**Calculated minimum direct gaps of crystals of three elements**

Calculated values of the minimum direct gaps are given below for 7 crystals of three elements. They were obtained with G0W0@r2SCAN, using VASP. The structures used here had previously been relaxed with r2SCAN. Unlike the other quantities, the mean atomic mass follows from the formula and is not a calculated result.

```
crystal	structure	minimum direct gap (eV)	mean atomic mass (u)
GaAl3N4	P-43m	4.9	25.8
LiGaO2	I4_1/amd	6.1	27.2
Si4SnC5	P3m1	3.3	29.1
SrBi2O6	P-31m	3.1	66.8
BeCd2Se3	P3m1	2.0	78.5
In6BSb7	R3	0.4	110.9
AlIn6Sb7	R3	0.5	112.0
```

As a rule, though not without exceptions, the crystals with the larger minimum direct gaps are those with the lower mean atomic masses. An exception is provided by LiGaO2 and GaAl3N4. The minimum direct gap is larger for LiGaO2, at 6.1 eV compared with 4.9 eV, yet the mean atomic mass of LiGaO2 is higher, at 27.2 u compared with 25.8 u. Among the crystals listed, LiGaO2 has the largest minimum direct gap, at 6.1 eV, whereas the smallest minimum direct gap, 0.4 eV, belongs to In6BSb7.